For 10 crystals that contain magnesium, the effective hole mass and band gap were computed with VASP using rev-vdW-DF2. The values are collected in the table below.

```
crystal,hole mass (mₑ),band gap (eV)
MgO (P4/mmm),2.6,1.820
MgCN2 (R-3m),1.2,3.674
MgPbSe2 (R3m),0.9,1.401
MgPbS2 (R3m),0.8,1.192
MgZnI4 (P2/m),0.7,1.882
MgSn3O4 (R3m),0.6,1.114
Mg2SO4 (P2/c),0.5,0.978
Mg2TeSe (R3m),0.4,1.679
MgPb2S3 (P-3m1),0.2,0.424
Mg2SiSnSb4 (I-4),0.1,0.558
```

Broadly speaking, effective hole mass and band gap move together: the crystals whose effective hole mass is larger mostly show a larger band gap. A comparison of MgPbSe2 with MgZnI4 runs the other way. With 0.9 mₑ against 0.7 mₑ, the effective hole mass of MgPbSe2 is larger, while its band gap, 1.401 eV against 1.882 eV, is smaller.